Crystals that contain selenium and their minimum direct gap and formation energy

For 9 crystals that contain selenium, we calculated the minimum direct gap and formation energy with AM05 as implemented in Quantum ESPRESSO.

\begin{tabular}{lrrr}
\hline
crystal & structure & minimum direct gap (eV) & formation energy (eV/atom) \\
\hline
Sc2SeO2 & I4/mmm & 2.013 & -2.8798 \\
Ca4TeSe3 & Pm-3m & 1.800 & -1.8885 \\
Mg4TeSe3 & Pm-3m & 1.272 & -1.0881 \\
Bi2SeO2 & I4/mmm & 1.420 & -0.9719 \\
BaAg2Se2 & P-3m1 & 0.616 & -0.8610 \\
Mg2Hg2SeS3 & P3m1 & 0.492 & -0.6895 \\
MgHgTeSe & R3m & 0.252 & -0.5932 \\
Zn2Hg2SeS3 & P3m1 & 0.178 & -0.3932 \\
Be2Hg2SeS3 & P3m1 & 0.461 & -0.3928 \\
\hline
\end{tabular}

Of all crystals listed, Be2Hg2SeS3 has the highest formation energy (−0.3928 eV/atom), while Sc2SeO2 has the lowest formation energy (−2.8798 eV/atom). The formation energy mostly decreases as the minimum direct gap increases, so a larger minimum direct gap usually means a lower formation energy.

A departure from this pattern appears for Bi2SeO2 and Mg4TeSe3. The minimum direct gap is larger for Bi2SeO2 (1.420 eV) than for Mg4TeSe3 (1.272 eV), yet the formation energy is higher for Bi2SeO2 (−0.9719 eV/atom) than for Mg4TeSe3 (−1.0881 eV/atom). A mean formation energy of −0.5172 eV/atom is found for the 4 crystals that contain mercury, while the other crystals average −1.5379 eV/atom.